The density of states near the Fermi level and defect formation energy of point defects in crystals that contain selenium

The values in the table below are the density of states near the Fermi level and defect formation energy of 8 point defects in crystals that contain selenium, calculated with PBE+D3(BJ) using GPAW.

| crystal | crystal structure | defect | DOS within 0.4 eV of the Fermi level (states/eV per atom) | defect formation energy (eV) |
|---|---|---|---|---|
| TaMo3Se2S6 | P3m1 | Se-on-S antisite (site 1 of 6), cell of 36 atoms | 0.18 | 0.5 |
| Pt3Se4S2 | P-3m1 | S-on-Se antisite (site 2 of 2), cell of 36 atoms | 0.22 | −0.2 |
| PtSe2 | CdI2 type | F interstitial, cell of 28 atoms | 0.24 | 0.1 |
| Hf4Te5Se3 | P3m1 | Se interstitial, cell of 37 atoms | 0.24 | 1.6 |
| TaSnSe4 | P-3m1 | Se-on-Sn antisite, cell of 24 atoms | 0.32 | 1.4 |
| TiMoSe2S2 | P3m1 | Mo vacancy, cell of 23 atoms | 0.48 | 5.5 |
| Ta2Se3S | P3m1 | Ta vacancy (next to 6 Se), cell of 23 atoms | 0.52 | 3.5 |
| NbSe2 | P6_3/mmc | Nb vacancy, cell of 23 atoms | 0.59 | 4.4 |

Of all the crystals in the table, the Nb vacancy in NbSe2 has the highest density of states near the Fermi level, at 0.59 states/eV per atom, while the Se-on-S antisite in TaMo3Se2S6 has the lowest, at 0.18 states/eV per atom. The defect formation energy follows the density of states near the Fermi level fairly well, in the sense that crystals whose density of states near the Fermi level is higher mostly have a higher defect formation energy too. An example that does not follow the pattern is the S-on-Se antisite in Pt3Se4S2, whose density of states near the Fermi level of 0.22 states/eV per atom exceeds the 0.18 states/eV per atom of the Se-on-S antisite in TaMo3Se2S6, while the defect formation energy of the S-on-Se antisite in Pt3Se4S2 (−0.2 eV) is lower than that of the Se-on-S antisite in TaMo3Se2S6 (0.5 eV). All defects here are neutral, with energies given for atoms exchanged with the pure elements.